Listed are 6 crystals of space group Pbca together with their band gap, lattice parameter a and density. The values were calculated in the unnamed plane-wave code with PBE. No calculation enters the mean atomic mass, which is determined by the formula of each crystal.

\begin{tabular}{lrrrr}
\hline
crystal & band gap (eV) & a (Å) & mean atomic mass (u) & density (g/cm³) \\
\hline
TaO2 & 0.000 & 4.9725 & 71 & 10.8 \\
HfO2 & 3.998 & 5.1962 & 70 & 9.9 \\
PdSe2 & 0.000 & 6.2260 & 88 & 7.1 \\
CdSb & 0.000 & 6.5977 & 117 & 6.4 \\
CdP & 0.547 & 5.8567 & 72 & 5.4 \\
TiO2 & 2.394 & 5.1679 & 27 & 4.0 \\
\hline
\end{tabular}

For most pairs of crystals in the table, the one with the higher mean atomic mass has the smaller band gap. The tendency does not hold for HfO2 and TiO2. With a mean atomic mass of 70 u, HfO2 exceeds TiO2 (27 u) in this respect, but its band gap of 3.998 eV is larger than that of TiO2, which is 2.394 eV.